**The mean nearest-neighbour distance and band gap of films with (001) faces that contain oxygen**

This table contains the mean nearest-neighbour distance and band gap of 14 films with (001) faces that contain oxygen. All values were obtained from calculations with PBE in GPAW.

```
crystal,crystal structure,film,mean nearest-neighbour distance (Å),band gap (eV)
ZnO(001),rock salt,4.3 Å,2.1342,0.8
ZrSiO4(001),I4_1/a,8.0 Å,1.7500,4.0
TiO2(001),I4_1/amd,7.3 Å,1.9464,1.6
Ti2O3(001),Pnma,16.4 Å,2.0159,0.0
Sr2MnO4(001),–,"12 Å, Sr at the surface",2.1124,0.0
WO2(001),P4_2/mnm,6.8 Å,1.9380,0.0
ZrGeO4(001),–,"11 Å, O at the surface",1.8574,3.6
Si5Te2O8(001),–,"9 Å, Te at the surface",1.7279,1.5
GeO2(001),P4_32_12,5.5 Å,1.7316,2.0
MnFeO2(001),I4_1/amd,4.5 Å,2.1463,0.0
IrO2(001),rutile,8.0 Å,1.9324,0.0
MgGeO3(001),C2/m,17.8 Å,1.8820,2.4
Mg2ZnO3(001),–,"9 Å, Mg at the surface",2.0491,1.3
BaSrMnO4(001),–,"12 Å, Ba at the surface",2.1297,0.0
```

On the whole, the mean nearest-neighbour distance is smaller where the band gap is larger. Mg2ZnO3(001) departs from this tendency: its band gap is larger than that of IrO2(001) (1.3 eV against 0.0 eV), yet its mean nearest-neighbour distance is larger (2.0491 Å against 1.9324 Å).

A further exception is found for ZnO(001) and Ti2O3(001). Although ZnO(001) has the larger band gap (0.8 eV against 0.0 eV), its mean nearest-neighbour distance of 2.1342 Å is larger than that of Ti2O3(001), which is 2.0159 Å. The 3 crystals that contain germanium have a mean band gap of 2.7 eV, against 0.8 eV for the remaining crystals.